### Effective electron mass, effective hole mass and minimum direct gap for a set of crystals of three elements

Listed are 14 crystals of three elements together with their effective electron mass, effective hole mass and minimum direct gap. The values were calculated in GPAW with GLLB-SC. Relaxation of the crystal structures had been carried out beforehand with PBEsol.

```
crystal      structure  electron mass (mₑ)  hole mass (mₑ)  minimum direct gap (eV)
HfPtSi    half-Heusler               0.906           0.421                    2.622
PbCO3             Pnma               0.730           1.496                    5.747
Tl2SiF6          Fm-3m               0.593           1.541                    8.090
Mg3CdO4             Cm               0.406           2.824                    3.579
TaFeSb    half-Heusler               0.374           0.909                    2.431
MgZn2O3          I-4m2               0.320           0.886                    3.470
GaAl3N4          P-43m               0.299           0.679                    5.448
Al3InN4           C2/m               0.297           0.583                    3.355
HfGe5N8            I-4               0.243           1.149                    2.721
AlGa5N6           P3m1               0.217           0.570                    3.573
InTlTe2         I4/mcm               0.172           0.342                    0.976
MgCdTe2            R3m               0.144           0.317                    2.406
Al2GaAs3         I-4m2               0.138           0.228                    2.192
ZnCd3Te4          P3m1               0.099           0.240                    1.439
```

The largest minimum direct gap in the table belongs to Tl2SiF6 (8.090 eV), the smallest to InTlTe2 (0.976 eV). A tendency can be seen for the effective hole mass to be larger in those crystals whose minimum direct gap is larger. The tendency does not hold for AlGa5N6 and TaFeSb. With a minimum direct gap of 3.573 eV, AlGa5N6 exceeds TaFeSb (2.431 eV) in this respect, but its effective hole mass of 0.570 mₑ is smaller than that of TaFeSb, which is 0.909 mₑ.